### A table of band gaps for crystals that contain bromine

Using r2SCAN+D3(BJ) in VASP 6.6.1, we calculated the band gaps of 12 crystals that contain bromine, and the results are listed below. Structure relaxation was done separately, with PBE, ahead of the calculations reported here. The mean atomic mass is not a calculated result. It follows directly from the formula.

| crystal | band gap (eV) | mean atomic mass (u) |
|---|---|---|
| Cs2LiSbBr6 (Amm2) | 0.7 | 87 |
| CsCdBr3 (P6_3/mmc) | 3.5 | 97 |
| Li4BrCl3 (R-3m) | 5.9 | 27 |
| RbKSeBr6 (I-4m2) | 2.0 | 76 |
| Cs4I3Br (Im-3m) | 4.4 | 124 |
| Cs2TlBiBr6 (Fm-3m) | 2.1 | 116 |
| Cs2LiSbI4Br2 (Pm) | 0.6 | 106 |
| CuAg3Br2Cl2 (R-3m) | 0.4 | 77 |
| RbKSeBr6 (P4/nmm) | 2.0 | 76 |
| K2CuBiBr6 (Fm-3m) | 0.9 | 83 |
| CsSrBr3 (Pnma) | 5.2 | 92 |
| RbKSeBr6 (P4_2/mmc) | 2.0 | 76 |

Of all entries, Li4BrCl3 has the largest band gap at 5.9 eV, and CuAg3Br2Cl2 has the smallest band gap at 0.4 eV. Knowing the mean atomic mass of a crystal in this set tells you little about its band gap.